Point defects in crystals that contain oxygen compared by maximum atomic spin moment, distance to the site's neighbours and change in volume per atom

Here we compare 13 point defects in crystals that contain oxygen. We calculate their maximum atomic spin moment, distance to the site's neighbours and change in volume per atom with PBEsol, using the unnamed code.

```
crystal    crystal structure                                                             defect  max. spin moment of an atom (μB)  mean distance to neighbours (Å)  change in volume (%)
SnO2                  rutile                                                             25% Na                             0.691                            2.238                 5.511
LaFeO3                  Pnma                                          S-doped, cell of 40 atoms                             3.104                            2.160                 4.008
LiTaO3                   R3c                                         Se-doped, cell of 40 atoms                             0.336                            2.503                 2.853
BaZrO3      cubic perovskite                                          P-doped, cell of 40 atoms                             0.427                            2.429                 2.639
GeO2                P4_12_12                                          H-doped, cell of 24 atoms                             0.102                            1.774                 2.605
HfO2                  P2_1/c                                         Na-doped, cell of 24 atoms                             0.629                            2.332                 2.506
TiO2                    Imma  Er-doped, +3% biaxial strain in the (100) plane, cell of 30 atoms                             3.093                            2.125                 2.026
NiCuO4                  Imma                                         Ga-doped, cell of 24 atoms                             0.140                            1.985                 1.374
Cr2GaAuO4               C2/m                      25% Rh, −1% biaxial strain in the (001) plane                             2.261                            2.018                 1.015
HfSnO4                  Pmma                                                            6.25% N                             0.637                            2.009                 0.672
SiO2                   I-42d                                                           6.25% Fe                             2.881                            1.766                 0.138
NiMoO4                  P2/c                                         Al-doped, cell of 24 atoms                             1.342                            1.918                −1.081
Ga2O3                   C2/m                                                           12.5% Ni                             0.738                            1.968                −1.239
```

The distance to the site's neighbours ranges from 1.766 Å for SiO2 with 6.25% Fe to 2.503 Å for Se-doped LiTaO3. Where the distance to the site's neighbours is larger, the change in volume per atom tends to be larger too. The tendency fails for Cr2GaAuO4 with 25% Rh against H-doped GeO2: the distance to the site's neighbours of Cr2GaAuO4 with 25% Rh is larger (2.018 Å versus 1.774 Å), and still its change in volume per atom is smaller (1.015 % versus 2.605 %).